## Calculated surface energy, work function and net spin moment per atom of films with (111) faces

Calculated values of the surface energy, work function and net spin moment per atom are reported here for 10 films with (111) faces. All calculations used PBEsol as implemented in Quantum ESPRESSO 7.5.

```json
[
  {"crystal": "Mn3Ge(111)", "crystal structure": "Cu3Au type", "film": "4.1 Å", "surface energy (J/m²)": 2.0, "work function (eV)": 4.8, "net moment per atom (μB)": 0.7},
  {"crystal": "FeCo3(111)", "crystal structure": "Cu3Au type", "film": "8.0 Å", "surface energy (J/m²)": 2.5, "work function (eV)": 5.2, "net moment per atom (μB)": 1.9},
  {"crystal": "MnBe3(111)", "crystal structure": "Cu3Au type", "film": "11.2 Å", "surface energy (J/m²)": 2.8, "work function (eV)": 5.3, "net moment per atom (μB)": 0.1},
  {"crystal": "Ni(111)", "crystal structure": "fcc", "film": "6.0 Å", "surface energy (J/m²)": 2.3, "work function (eV)": 5.2, "net moment per atom (μB)": 0.7},
  {"crystal": "K2MoCl6(111)", "crystal structure": "Fm-3m", "film": "5.6 Å", "surface energy (J/m²)": 0.1, "work function (eV)": 5.1, "net moment per atom (μB)": 0.2},
  {"crystal": "Fe3Ge(111)", "crystal structure": "Cu3Au type", "film": "4.2 Å", "surface energy (J/m²)": 1.9, "work function (eV)": 4.8, "net moment per atom (μB)": 1.7},
  {"crystal": "Fe3Pt(111)", "crystal structure": "Cu3Au type", "film": "4.2 Å", "surface energy (J/m²)": 2.3, "work function (eV)": 4.9, "net moment per atom (μB)": 2.3},
  {"crystal": "Fe(111)", "crystal structure": "bcc", "film": "8.9 Å", "surface energy (J/m²)": 3.2, "work function (eV)": 4.1, "net moment per atom (μB)": 2.4},
  {"crystal": "CrAu3(111)", "crystal structure": "Cu3Au type", "film": "7.0 Å", "surface energy (J/m²)": 1.1, "work function (eV)": 4.9, "net moment per atom (μB)": 1.1},
  {"crystal": "TiCo3(111)", "crystal structure": "Cu3Au type", "film": "8.2 Å", "surface energy (J/m²)": 2.6, "work function (eV)": 4.9, "net moment per atom (μB)": 0.7}
]
```

No clear relation between surface energy and net spin moment per atom is evident in this table. Of all entries, the surface energy is highest for Fe(111), at 3.2 J/m², and lowest for K2MoCl6(111), at 0.1 J/m².